# Data brief: Drude plasma energy, product of resistivity and mean free path and Young's modulus of crystals of four elements

This brief covers 8 crystals of four elements. For each, it gives Drude plasma energy, product of resistivity and mean free path and Young's modulus. The values come from PBEsol calculations run in the unnamed code.

```
crystal,Drude plasma energy (eV),resistivity × mean free path (×10⁻¹⁶ Ω m²),Young's modulus (GPa)
TiAlWMo (F-43m),3.68,11.8,125.7
TiAlNiCu (F-43m),3.28,15.8,179.2
TiCuRuW (P4mm),3.65,16.3,251.9
WMoSiN (Pmm2),4.09,14.3,265.8
Zr2HfCN2 (I4/mmm),6.80,9.8,447.1
TiTa2CN2 (P-6m2),4.49,8.8,459.1
Ti2VCN2 (P3m1),5.23,9.1,508.2
TaNbVC3 (I4mm),5.73,8.8,530.0
```

The product of resistivity and mean free path and the Young's modulus tend to move in opposite directions. Crystals with a larger product of resistivity and mean free path mostly have a lower Young's modulus. The trend fails for TiCuRuW and TiAlWMo. By product of resistivity and mean free path, TiCuRuW is ahead: 16.3 ×10⁻¹⁶ Ω m² against 11.8 ×10⁻¹⁶ Ω m². By Young's modulus, the result is higher for TiCuRuW: 251.9 GPa against 125.7 GPa. Mean Young's modulus: 486.1 GPa for the 4 crystals that contain carbon, 205.7 GPa for all others. The highest Young's modulus belongs to TaNbVC3, at 530.0 GPa. The lowest belongs to TiAlWMo, at 125.7 GPa.